Table of density of states near the Fermi level, volume per atom and formation energy for crystals that contain niobium

For 8 crystals that contain niobium, the density of states near the Fermi level, volume per atom and formation energy were calculated with PBE, using SIESTA. The results are given in the table below.

<table>
<tr><th>crystal</th><th>DOS within 0.2 eV of the Fermi level (states/eV per atom)</th><th>volume per atom (Å³)</th><th>formation energy (eV/atom)</th></tr>
<tr><td>TaNb3N4 (P-6m2)</td><td>0.203</td><td>10.8</td><td>−1.32</td></tr>
<tr><td>SrNbO3 (cubic perovskite)</td><td>0.246</td><td>13.5</td><td>−2.96</td></tr>
<tr><td>Ta3Nb2C5 (C2/m)</td><td>0.338</td><td>11.3</td><td>−0.68</td></tr>
<tr><td>Zr2Nb3CN4 (Immm)</td><td>0.420</td><td>11.5</td><td>−1.34</td></tr>
<tr><td>NbW2Mo2 (Fmmm)</td><td>0.489</td><td>16.4</td><td>−0.04</td></tr>
<tr><td>NbCu (R-3m)</td><td>0.888</td><td>15.4</td><td>0.25</td></tr>
<tr><td>Ti7Nb2 (P-6m2)</td><td>1.300</td><td>17.5</td><td>0.04</td></tr>
<tr><td>TiNb (CsCl type)</td><td>2.077</td><td>17.6</td><td>0.08</td></tr>
</table>

Of all crystals listed, TiNb has the largest volume per atom (17.6 Å³), while TaNb3N4 has the smallest (10.8 Å³). Crystals with a larger volume per atom tend to have a higher density of states near the Fermi level as well.

The tendency does not hold for every pair. For SrNbO3, the volume per atom is larger than for Ta3Nb2C5 (13.5 Å³ and 11.3 Å³), but the density of states near the Fermi level is lower (0.246 states/eV per atom and 0.338 states/eV per atom). Although the volume per atom of Ti7Nb2 (17.5 Å³) is close to that of TiNb (17.6 Å³), their density of states near the Fermi level differs clearly: 1.300 states/eV per atom against 2.077 states/eV per atom.